## Calculated maximum atomic spin moments for crystals of space group P-6m2

We ran HSE06 calculations in the unnamed plane-wave code for 13 crystals of space group P-6m2. The table shows the resulting maximum atomic spin moments. Before these calculations, the structures were relaxed with a different method, PBEsol. The mean atomic mass does not come from the calculations. You can get it from the formula alone.

```json
[
  {"crystal": "TiV2CN2", "mean atomic mass (u)": 31.6, "max. spin moment of an atom (μB)": 0.511},
  {"crystal": "Ti2Ta3N5", "mean atomic mass (u)": 70.9, "max. spin moment of an atom (μB)": 0.605},
  {"crystal": "In2CuSnO6", "mean atomic mass (u)": 50.8, "max. spin moment of an atom (μB)": 0.803},
  {"crystal": "Ce2BeAs2Te", "mean atomic mass (u)": 94.4, "max. spin moment of an atom (μB)": 0.985},
  {"crystal": "VTl2CS", "mean atomic mass (u)": 100.8, "max. spin moment of an atom (μB)": 1.179},
  {"crystal": "Ni2BrN", "mean atomic mass (u)": 52.8, "max. spin moment of an atom (μB)": 1.579},
  {"crystal": "Y2CoNiO6", "mean atomic mass (u)": 39.1, "max. spin moment of an atom (μB)": 1.747},
  {"crystal": "Ti3CrN4", "mean atomic mass (u)": 31.5, "max. spin moment of an atom (μB)": 2.181},
  {"crystal": "HfCrN2", "mean atomic mass (u)": 64.6, "max. spin moment of an atom (μB)": 2.421},
  {"crystal": "Y2MnNiO6", "mean atomic mass (u)": 38.7, "max. spin moment of an atom (μB)": 3.184},
  {"crystal": "Y2MnCoO6", "mean atomic mass (u)": 38.8, "max. spin moment of an atom (μB)": 3.235},
  {"crystal": "Y2MnFeO6", "mean atomic mass (u)": 38.5, "max. spin moment of an atom (μB)": 3.872},
  {"crystal": "Mn2TeSe", "mean atomic mass (u)": 79.1, "max. spin moment of an atom (μB)": 4.291}
]
```

The maximum atomic spin moment spans from 0.511 μB for TiV2CN2 to 4.291 μB for Mn2TeSe. In this table, mean atomic mass and maximum atomic spin moment show no clear relation. 4 crystals in the table contain manganese. Their mean maximum atomic spin moment is 3.646 μB. For the others, the mean is 1.335 μB. Similar mean atomic mass does not mean similar maximum atomic spin moment. TiV2CN2 has 31.6 u and Ti3CrN4 has 31.5 u. But the maximum atomic spin moment is 0.511 μB for TiV2CN2 and 2.181 μB for Ti3CrN4.